For 7 crystals of space group I-4m2 that contain antimony, the density of states near the Fermi level, density and formation energy were calculated at the PBEsol level using GPAW 26.7.0. The results are collected in the following table.

```
crystal,DOS within 0.2 eV of the Fermi level (states/eV per atom),density (g/cm³),formation energy (eV/atom)
Cu3Pd3Sb2,0.5,10.4,-0.2234
GaGeSbTe4,0.5,6.5,-0.0353
GaSb,0.4,7.0,-0.0063
AlSb,0.4,5.5,0.0479
GaSnSbS4,0.2,4.8,-0.3318
Ag3Pd3Sb2,0.5,10.7,-0.1947
InSb,0.4,7.4,-0.0209
```

The density is highest for Ag3Pd3Sb2 and lowest for GaSnSbS4, at 10.7 g/cm³ and 4.8 g/cm³ respectively. Crystals with a higher density of states near the Fermi level tend to have a higher density as well. An exception: GaGeSbTe4 has a higher density of states near the Fermi level than InSb (0.5 states/eV per atom and 0.4 states/eV per atom), but the density of GaGeSbTe4, 6.5 g/cm³, is lower than that of InSb, 7.4 g/cm³. Of the crystals in the table, 3 contain gallium. Their mean density is 6.1 g/cm³, against 8.5 g/cm³ for the others.